### Lattice parameter a and elastic constant C11 across a set of crystals of space group P3m1 that contain selenium

In GPAW 26.7.0, with PBEsol, the lattice parameter a and elastic constant C11 were calculated for 9 crystals of space group P3m1 that contain selenium, and the table reports the results.

```
crystal	a (Å)	C11 (GPa)
BeCd2Te2Se	4.26	57.48
Mg2CdTe2Se	4.45	63.46
Hg2SeS	4.25	74.88
Cd2HgSe3	4.31	76.27
BeCd2Se3	4.06	77.46
Zn3Cd3Se5S	4.09	85.24
Cd2HgSeS2	4.19	85.70
Zn3CdSe4	4.05	91.74
MgZn2Se3	4.05	94.64
```

Crystals with a higher elastic constant C11 mostly have a smaller lattice parameter a. With an elastic constant C11 of 85.70 GPa, Cd2HgSeS2 exceeds BeCd2Se3 (77.46 GPa) in this respect, yet the lattice parameter a of Cd2HgSeS2, 4.19 Å, is larger than that of BeCd2Se3, 4.06 Å.